# Calculated work function and density of states near the Fermi level for films that contain aluminium

Calculated work function and density of states near the Fermi level for 13 films that contain aluminium. Method r2SCAN, program VASP. Relaxation was done separately, with PBEsol.

\begin{tabular}{lrrrr}
\hline
crystal & crystal structure & film & work function (eV) & DOS within 0.2 eV of the Fermi level (states/eV per atom) \\
\hline
Al2RhRu(110) & P4/mmm & 8.4 Å & 4.72 & 0.54 \\
AlNiRu(001) & Cmcm & 9.4 Å & 4.68 & 0.97 \\
Al3Rh(110) & P4/mmm & 8.0 Å & 4.62 & 0.49 \\
Al2Cu(001) & P2/m & 19.7 Å & 4.34 & 0.31 \\
LiAl2Rh(110) & Heusler & 10.6 Å & 4.34 & 0.40 \\
Al3CoNi2(10-10) & P-3m1 & 3.5 Å & 4.23 & 0.55 \\
Al3Ni(010) & Pnma & 3.7 Å & 4.21 & 0.79 \\
Al5Co(001) & P2/m & 19.4 Å & 4.12 & 0.46 \\
AlCo(001) & P2\_13 & 4.5 Å & 4.09 & 0.62 \\
ZrAl3(100) & I4/mmm & 4.0 Å & 4.00 & 0.58 \\
Al4Cu(001) & Immm & 21.1 Å & 3.99 & 0.37 \\
YAl(110) & CsCl type & 7.6 Å & 3.74 & 0.93 \\
NbCrAlC(11-20) & P-6m2 & 4.5 Å & 3.73 & 0.78 \\
\hline
\end{tabular}

Range of work function: from 3.73 eV for NbCrAlC(11-20) to 4.72 eV for Al2RhRu(110). Work function and density of states near the Fermi level show no consistent trend here. 3 crystals contain rhodium. Their mean work function is 4.56 eV, against 4.11 eV for the rest.